This table holds calculated minimum direct gap, electron affinity and ionisation energy for 20 films that contain tellurium. The calculations used r2SCAN as implemented in VASP 6.6.1. Geometries come from an earlier relaxation with PBEsol.

| crystal | crystal structure | film | minimum direct gap (eV) | electron affinity (eV) | ionisation energy (eV) |
|---|---|---|---|---|---|
| Mg3Te2S(11-20) | P3m1 | 4.4 Å | 3.2 | 2.813 | 6.010 |
| TeO2(001) | P4_32_12 | 9.3 Å | 2.9 | 2.683 | 5.396 |
| ZnCd3Te4(010) | Cm | 4.5 Å | 2.8 | 2.958 | 5.769 |
| Mg2ZnHg2Te5(010) | Cm | 4.5 Å | 2.3 | 3.339 | 5.632 |
| CaTe(001) | rock salt | 9.4 Å | 2.1 | 2.697 | 4.828 |
| Cd2TeSe(11-20) | P3m1 | 8.9 Å | 2.0 | 3.862 | 5.832 |
| Bi4Te3S3(010) | Cm | 4.2 Å | 1.7 | 3.361 | 5.006 |
| Pb2TeSe(11-20) | R-3m | 4.4 Å | 1.6 | 3.348 | 4.897 |
| CdTe(110) | zinc blende | 18.4 Å | 1.6 | 3.858 | 5.480 |
| TlBiTeSe(11-20) | R3m | 8.7 Å | 1.3 | 3.643 | 4.733 |
| In2Te5(100) | I4/m | 12.0 Å | 1.3 | 4.391 | 5.607 |
| TeSe5(100) | C2 | 5.3 Å | 1.1 | 5.411 | 5.971 |
| CdPb3Te4(100) | C2/m | 21.9 Å | 0.9 | 3.448 | 4.249 |
| YAgTe2(100) | P-42_1m | 10.4 Å | 0.8 | 4.609 | 5.439 |
| Ge4SnTe2S3(11-20) | R3m | 6.0 Å | 0.7 | 4.145 | 4.764 |
| BiSbTe2S(010) | Pm | 14.7 Å | 0.7 | 4.297 | 4.986 |
| Te2Se(100) | C2 | 14.4 Å | 0.6 | 4.147 | 4.778 |
| SnTe2(001) | Pa-3 | 14.9 Å | 0.6 | 3.944 | 4.299 |
| Sn4Pb2Te3Se3(110) | P2/m | 3.8 Å | 0.5 | 4.062 | 4.584 |
| Rh4BiAs3Te4(001) | – | 12 Å, Bi at the surface | 0.4 | 4.382 | 4.562 |

TeSe5(100) has the largest electron affinity in the table (5.411 eV), and TeO2(001) has the smallest electron affinity (2.683 eV). A larger minimum direct gap mostly goes with a smaller electron affinity in this table. One case against the trend: for TeSe5(100) the minimum direct gap is 1.1 eV and the electron affinity is 5.411 eV, for Sn4Pb2Te3Se3(110) the minimum direct gap is 0.5 eV and the electron affinity is 4.062 eV. The larger minimum direct gap here comes with the larger electron affinity. Likewise, In2Te5(100) has a larger minimum direct gap than SnTe2(001) (1.3 eV, 0.6 eV), and still its electron affinity of 4.391 eV is larger than the 3.944 eV found for SnTe2(001).